This file holds elastic constant C11 and elastic constant C12 for 14 crystals of space group P3m1 that contain carbon. The values come from PET-OMat-S calculations run in UPET. Unlike the other values, the mean atomic mass does not come from the calculations. It is fixed by the formula. These calculations do not show whether all of these crystals can be made. Some exist only on paper.

```
crystal    C11 (GPa)  C12 (GPa)  mean atomic mass (u)
TaW2CN2          628        208                    98
NbW3CN3          604        198                    87
Ta3VC2           420        126                   103
Ti2WSiC4         270        117                    44
HfAl2W3C2        307        106                   101
TiSi3C4          393        102                    23
TiSi4C5          408        101                    22
NbSi4C5          401         90                    27
VGaGeC           116         80                    51
Si2GeSnC2        185         62                    45
Si5Sn3C4         160         61                    45
MoSnPbC           82         57                   108
Ge4SnC            86         42                    70
Si2C             206         38                    23
```

The highest elastic constant C12 belongs to TaW2CN2 (208 GPa). The lowest elastic constant C12 belongs to Si2C (38 GPa). The table shows a trend. Where the elastic constant C11 is higher, the elastic constant C12 is mostly higher. Compare TiSi4C5 and Ti2WSiC4. TiSi4C5 has the higher elastic constant C11, 408 GPa against 270 GPa. But its elastic constant C12 is lower, 101 GPa against 117 GPa. Si2C and VGaGeC also break the trend. Elastic constant C11: 206 GPa for Si2C, 116 GPa for VGaGeC. Elastic constant C12: 38 GPa for Si2C, 80 GPa for VGaGeC. So Si2C has the higher elastic constant C11 but the lower elastic constant C12.